**Crystals of space group Pmc2_1 that contain silicon, with calculated shear modulus, lattice parameter c and lattice parameter b**

For 7 crystals of space group Pmc2_1 that contain silicon we calculated the shear modulus, lattice parameter c and lattice parameter b with PBEsol, using VASP 6.6.1, and collected the results in the table below.

| crystal | shear modulus (GPa) | c (Å) | b (Å) |
|---|---|---|---|
| NiRuSi2 | 116.02 | 5.5446 | 6.042 |
| NiPtSiGe | 79.31 | 5.4137 | 5.894 |
| PtIrSi2 | 102.81 | 5.4370 | 6.020 |
| CoPtSi2 | 100.38 | 5.2673 | 5.892 |
| PdPtSi2 | 74.91 | 5.5442 | 5.982 |
| TiSiO4 | 22.90 | 5.2314 | 7.634 |
| ZrIr2MoSi2 | 116.01 | 6.3871 | 7.247 |

NiRuSi2 has the highest shear modulus in the table, at 116.02 GPa. The lowest shear modulus belongs to TiSiO4, at 22.90 GPa. Across the table, a larger lattice parameter c tends to go with a higher shear modulus. PdPtSi2 and CoPtSi2 go against this tendency. PdPtSi2 has the larger lattice parameter c of the two (5.5442 Å against 5.2673 Å), yet its shear modulus (74.91 GPa) is lower than that of CoPtSi2 (100.38 GPa).